# Crystals that contain molybdenum: density and Poisson's ratio

We tabulate the density and Poisson's ratio for 9 crystals that contain molybdenum. Every entry was calculated. The method is PBE, and the program is CP2K.

| crystal | structure | density (g/cm³) | Poisson's ratio |
|---|---|---|---|
| ReMoO6 | P4mm | 5.7 | 0.281 |
| BaMoO3 | cubic perovskite | 6.8 | 0.282 |
| PtMo3 | Cu3Au type | 12.7 | 0.310 |
| MoPb2 | P6_222 | 12.4 | 0.314 |
| AlOs2Mo | Heusler | 14.5 | 0.319 |
| NbMo | CsCl type | 9.2 | 0.333 |
| NbRuMo2 | Heusler | 10.1 | 0.333 |
| TaCo2Mo | Cmmm | 12.1 | 0.357 |
| TiMo3 | Pm-3n | 8.6 | 0.367 |

The Poisson's ratio ranges from 0.281 to 0.367. The low end is ReMoO6. The high end is TiMo3. The density does not follow the Poisson's ratio in any clear way here.